A comparison of maximum atomic spin moment and distance to the site's neighbours across carbon-doped crystals that contain nitrogen

Using r2SCAN in the unnamed plane-wave code, I worked out the maximum atomic spin moment and distance to the site's neighbours for 15 carbon-doped crystals that contain nitrogen, and these calculated values make up the table below.

<table>
<tr><th>crystal</th><th>crystal structure</th><th>defect</th><th>max. spin moment of an atom (μB)</th><th>mean distance to neighbours (Å)</th></tr>
<tr><td>ZnAl6SiN8</td><td>Pm</td><td>C-doped, cell of 32 atoms</td><td>0.34</td><td>1.970</td></tr>
<tr><td>Al2Ga3InN6</td><td>Cm</td><td>C-doped, cell of 36 atoms</td><td>0.35</td><td>1.979</td></tr>
<tr><td>Hf3Ge3N8</td><td>Imm2</td><td>C-doped, cell of 28 atoms</td><td>0.39</td><td>2.156</td></tr>
<tr><td>Mn3N2</td><td>I4/mmm</td><td>C-doped, cell of 40 atoms</td><td>3.53</td><td>2.056</td></tr>
<tr><td>Sn3N4</td><td>P6_3/m</td><td>C-doped, cell of 28 atoms</td><td>0.54</td><td>2.110</td></tr>
<tr><td>MgZnSi2N4</td><td>Pc</td><td>C-doped, cell of 32 atoms</td><td>0.37</td><td>1.816</td></tr>
<tr><td>AlN</td><td>zinc blende</td><td>C-doped, cell of 54 atoms</td><td>0.36</td><td>1.947</td></tr>
<tr><td>Al2GaInN4</td><td>Cm</td><td>C-doped, cell of 32 atoms</td><td>0.33</td><td>2.014</td></tr>
<tr><td>ScAlGa2In2N6</td><td>Cm</td><td>C-doped, cell of 36 atoms</td><td>0.36</td><td>2.147</td></tr>
<tr><td>ScAlGa4N6</td><td>Cm</td><td>C-doped, cell of 36 atoms</td><td>0.45</td><td>2.039</td></tr>
<tr><td>MgGeN2</td><td>R-3m</td><td>C-doped, cell of 28 atoms</td><td>0.35</td><td>2.153</td></tr>
<tr><td>Si3N4</td><td>P6_3/m</td><td>C-doped, cell of 42 atoms</td><td>0.40</td><td>1.810</td></tr>
<tr><td>Sc2GaIn2N5</td><td>Cm</td><td>C-doped, cell of 30 atoms</td><td>0.37</td><td>2.287</td></tr>
<tr><td>SiGe5N8</td><td>Pm</td><td>C-doped, cell of 28 atoms</td><td>0.46</td><td>1.895</td></tr>
<tr><td>Al5GaN6</td><td>P3m1</td><td>C-doped, cell of 48 atoms</td><td>0.39</td><td>1.956</td></tr>
</table>

The distance to the site's neighbours is largest for C-doped Sc2GaIn2N5, at 2.287 Å, and smallest for C-doped Si3N4, at 1.810 Å. I could not find a clear connection between the maximum atomic spin moment and the distance to the site's neighbours in these results.